### Crystals that contain vanadium: maximum atomic spin moment and density of states near the Fermi level

Calculations with rev-vdW-DF2 in VASP 6.6.1 gave maximum atomic spin moment and density of states near the Fermi level for 9 crystals that contain vanadium, as tabulated below.

| crystal | structure | max. spin moment of an atom (μB) | DOS within 0.2 eV of the Fermi level (states/eV per atom) |
|---|---|---|---|
| VSi3C4 | P3m1 | 0.41 | 0.289 |
| VMoTe4 | P-6m2 | 0.86 | 0.301 |
| VSn2S6 | P-3m1 | 1.15 | 0.329 |
| VPtSe2S2 | P3m1 | 1.25 | 0.407 |
| VFeN2Cl2 | P-6m2 | 3.40 | 0.444 |
| VPt2Te3Se3 | P3m1 | 1.69 | 0.459 |
| VPtTe2Se2 | P3m1 | 1.55 | 0.534 |
| ZrVSe4 | P2/m | 1.17 | 0.540 |
| VCrN2Cl2 | P-6m2 | 3.54 | 0.681 |

Maximum atomic spin moment generally follows density of states near the Fermi level: crystals whose density of states near the Fermi level is higher mostly have a larger maximum atomic spin moment. Compare ZrVSe4 and VFeN2Cl2: ZrVSe4 has the higher density of states near the Fermi level (0.540 states/eV per atom, 0.444 states/eV per atom), yet its maximum atomic spin moment of 1.17 μB is smaller than that of VFeN2Cl2, 3.40 μB. VCrN2Cl2 has the largest maximum atomic spin moment, 3.54 μB, and VSi3C4 the smallest, 0.41 μB.